## Point defects in crystals that contain niobium: computed substitution energy, distance to the site's neighbours and density of states near the Fermi level

The table lists 8 point defects in crystals that contain niobium. For each, it gives the substitution energy, distance to the site's neighbours and density of states near the Fermi level. The values were calculated with r2SCAN in the unnamed code.

```
crystal    crystal structure                      defect  substitution energy (eV)  mean distance to neighbours (Å)  DOS within 0.4 eV of the Fermi level (states/eV per atom)
Nb6AlSiC4              P-6m2  Cl-doped, cell of 48 atoms                     2.781                           2.5067                                                       0.39
NbC                rock salt  Bi-doped, cell of 32 atoms                     7.442                           2.3482                                                       0.32
NbS                NiAs type  Te-doped, cell of 36 atoms                     2.418                           2.8050                                                       0.61
Nb                       bcc  Zn-doped, cell of 32 atoms                     0.030                           2.8429                                                       1.29
Ta2NbGe6                C222   V-doped, cell of 36 atoms                     0.328                           2.7487                                                       0.33
Nb2CN                   Imm2   O-doped, cell of 32 atoms                    −2.189                           2.2779                                                       0.45
Nb4WCN4                 P3m1   P-doped, cell of 40 atoms                     0.864                           2.3437                                                       0.19
NbO                    Pm-3m   N-doped, cell of 24 atoms                     1.897                           2.0654                                                       0.32
```

Zn-doped Nb had the highest density of states near the Fermi level in the table, 1.29 states/eV per atom. P-doped Nb4WCN4 had the lowest, 0.19 states/eV per atom. A higher density of states near the Fermi level generally went with a larger distance to the site's neighbours. This was a tendency, not a strict rule. The tendency failed for O-doped Nb2CN and Bi-doped NbC. O-doped Nb2CN had a higher density of states near the Fermi level (0.45 states/eV per atom against 0.32 states/eV per atom). But its distance to the site's neighbours of 2.2779 Å was smaller than the 2.3482 Å of Bi-doped NbC. Among the crystals that contain carbon, 4 in all, the density of states near the Fermi level averaged 0.34 states/eV per atom. The remaining crystals averaged 0.64 states/eV per atom. We treated neutral defects only. The energies refer to exchange of atoms with the pure elements.